## Overview of the calculated band gaps of crystals of space group Cmcm

Calculations with HSE06 in the unnamed plane-wave code were carried out for 12 crystals of space group Cmcm. The resulting band gaps are summarized in the table. Prior to these calculations, the structures were relaxed with r2SCAN. No calculation is required for the mean atomic mass, which is determined by the formula.

| crystal | mean atomic mass (u) | band gap (eV) |
|---|---|---|
| Nb3Mo | 94 | 0.0 |
| MnPbO2 | 74 | 0.0 |
| CaCu2Sn2 | 81 | 0.0 |
| Ir2W | 189 | 0.0 |
| HfGe | 126 | 0.0 |
| SrNiSO2 | 42 | 0.8 |
| NiPbO2 | 74 | 2.3 |
| Ti3N2O3 | 27 | 2.7 |
| BaZnSO | 63 | 3.4 |
| Zr3N2O3 | 44 | 4.1 |
| SrO2 | 40 | 4.4 |
| SrBeO2 | 32 | 5.2 |

Across the table, a higher mean atomic mass mostly coincides with a smaller band gap. One deviation is seen for BaZnSO compared with SrNiSO2: the mean atomic mass is higher for BaZnSO (63 u) than for SrNiSO2 (42 u), whereas the band gap of BaZnSO (3.4 eV) is larger than that of SrNiSO2 (0.8 eV). The 8 crystals that contain oxygen have a mean band gap of 2.9 eV, compared with 0.0 eV for the remaining crystals.